## Lattice parameter a, Fermi velocity and formation energy for a set of crystals of space group I4/mmm that contain tungsten

Table contents: lattice parameter a, Fermi velocity and formation energy of 6 crystals of space group I4/mmm that contain tungsten, from LDA calculations performed with GPAW 26.7.0.

```
crystal  a (Å)  mean Fermi velocity (×10⁵ m/s)  formation energy (eV/atom)
WGe2     3.282                            4.71                     -0.0413
Al3W     3.782                            3.74                     -0.1079
WP2      3.193                            6.94                     -0.1347
TaW2     3.161                            8.66                     -0.1207
VW2      3.064                            7.50                     -0.1005
WAs2     3.082                            5.37                      0.1784
```

- Among the listed crystals, lattice parameter a is largest for Al3W (3.782 Å) and smallest for VW2 (3.064 Å).
- A higher Fermi velocity is mostly accompanied by a smaller lattice parameter a.
- For WP2 and WAs2 the trend does not hold: WP2 has the higher Fermi velocity (6.94 ×10⁵ m/s, 5.37 ×10⁵ m/s for WAs2), and its lattice parameter a of 3.193 Å is larger than the 3.082 Å of WAs2.